## Films with (11-20) faces: band gap and electron affinity

Listed: band gap and electron affinity of 7 films with (11-20) faces, computed with PBE+D3(BJ) in GPAW. A separate r2SCAN relaxation preceded these calculations.

| crystal | crystal structure | film | band gap (eV) | electron affinity (eV) |
|---|---|---|---|---|
| MgCdSe2(11-20) | R3m | 6.5 Å | 2.1 | 3.8 |
| KInS2(11-20) | R-3m | 7.9 Å | 2.4 | 2.8 |
| MgSiO3(11-20) | R3c | 9.7 Å | 3.7 | 2.7 |
| Zn2CdSeS2(11-20) | P3m1 | 3.9 Å | 2.4 | 3.6 |
| MgSe(11-20) | wurtzite | 10.6 Å | 2.9 | 3.3 |
| MgTe(11-20) | wurtzite | 13.8 Å | 2.7 | 3.2 |
| Si2GeSn(11-20) | R3m | 10.3 Å, H-capped | 1.0 | 3.5 |

The band gap ranges from 1.0 eV for Si2GeSn(11-20) to 3.7 eV for MgSiO3(11-20). A tendency is seen: as the band gap rises, the electron affinity mostly falls. Against this trend, the electron affinity of MgSe(11-20) (3.3 eV) is larger than that of KInS2(11-20) (2.8 eV), even though the band gap of MgSe(11-20) (2.9 eV) is larger than that of KInS2(11-20) (2.4 eV). A mean band gap of 2.9 eV is found for the 4 crystals that contain magnesium, against 1.9 eV for the rest.